The table below gives calculated degree of spin polarisation near the Fermi level and density of states near the Fermi level for 18 crystals of space group P4/mmm, obtained with BLYP as implemented in SIESTA. The crystal structures had been relaxed beforehand with PBEsol, not with the method used for these calculations. Mean atomic masses are included for reference and are derived from the formulae, not from the calculations. Calculations of this kind cannot tell whether every crystal listed here can be made. Some are known only as theoretical structures.

| crystal | degree of spin polarisation (%) | mean atomic mass (u) | DOS within 0.2 eV of the Fermi level (states/eV per atom) |
|---|---|---|---|
| Mn2CoNi | 42 | 56.88 | 0.8 |
| TiCu2Au | 26 | 92.98 | 0.8 |
| FeCo | 49 | 57.39 | 1.1 |
| MnFeNi5Pt | 38 | 74.92 | 0.7 |
| FePt | 11 | 125.46 | 1.0 |
| FeNi | 53 | 57.27 | 1.1 |
| FeNi6Pt | 64 | 75.39 | 1.2 |
| BaYMn2O5 | 7 | 46.23 | 0.3 |
| FeCo6Pt | 62 | 75.57 | 1.2 |
| Fe2CoPd5 | 60 | 87.84 | 0.7 |
| Ca2NiCuO6 | 55 | 29.84 | 0.9 |
| La2AlFeO6 | 58 | 45.66 | 0.3 |
| Sc2V2CoCu | 2 | 52.38 | 0.8 |
| Ti2CoCu | 1 | 54.55 | 1.3 |
| V2MnFe | 45 | 53.17 | 0.9 |
| Ca2CrNiO6 | 65 | 28.68 | 0.5 |
| FePd6Pt | 29 | 111.18 | 1.1 |
| Ca2MgNiO6 | 33 | 25.91 | 0.8 |

Ca2CrNiO6 has the highest degree of spin polarisation near the Fermi level of all entries, at 65 %. At the other end is Ti2CoCu, with 1 %. No consistent link between degree of spin polarisation near the Fermi level and mean atomic mass is apparent in these data. Averaged over the 4 entries that contain copper, the degree of spin polarisation near the Fermi level is 21 %, compared with 44 % for the rest. For FeNi6Pt and Ca2CrNiO6, the degree of spin polarisation near the Fermi level is much the same, 64 % as against 65 %. The mean atomic mass is not: 75.39 u for FeNi6Pt and 28.68 u for Ca2CrNiO6.